# Ionisation energy, minimum direct gap and electron affinity of films with (11-20) faces

For 8 films with (11-20) faces, we compute the ionisation energy, minimum direct gap and electron affinity with HSE06@PBE, using GPAW 26.7.0, and collect the results in the table below. Before these calculations, we relax the crystal structures with PBE.

<table>
<tr><th>crystal</th><th>crystal structure</th><th>film</th><th>ionisation energy (eV)</th><th>minimum direct gap (eV)</th><th>electron affinity (eV)</th></tr>
<tr><td>RbClO3(11-20)</td><td>R3m</td><td>12.1 Å</td><td>7.46</td><td>6.728</td><td>0.838</td></tr>
<tr><td>CsRbI2(11-20)</td><td>R-3m</td><td>10.8 Å</td><td>5.91</td><td>4.325</td><td>1.589</td></tr>
<tr><td>MgCdTe2(11-20)</td><td>R3m</td><td>4.6 Å</td><td>6.15</td><td>3.048</td><td>3.100</td></tr>
<tr><td>ZnCdTeSe(11-20)</td><td>R3m</td><td>4.4 Å</td><td>6.15</td><td>2.816</td><td>3.333</td></tr>
<tr><td>Sr2SO(11-20)</td><td>R-3m</td><td>5.9 Å</td><td>4.66</td><td>2.527</td><td>2.131</td></tr>
<tr><td>SnPbSeS(11-20)</td><td>R3m</td><td>4.3 Å</td><td>5.14</td><td>2.095</td><td>3.187</td></tr>
<tr><td>SiGe(11-20)</td><td>R3m</td><td>6.0 Å, H-capped</td><td>5.11</td><td>2.084</td><td>3.022</td></tr>
<tr><td>Cd3TeSe2(11-20)</td><td>P3m1</td><td>9.0 Å</td><td>6.05</td><td>1.946</td><td>4.108</td></tr>
</table>

- Crystals with a larger electron affinity tend to have a smaller minimum direct gap.
- Compared with SiGe(11-20), ZnCdTeSe(11-20) goes against the trend. It has a larger electron affinity, 3.333 eV instead of 3.022 eV, and still its minimum direct gap of 2.816 eV is larger than the 2.084 eV of SiGe(11-20).
- The minimum direct gap ranges from 1.946 eV for Cd3TeSe2(11-20) up to 6.728 eV for RbClO3(11-20).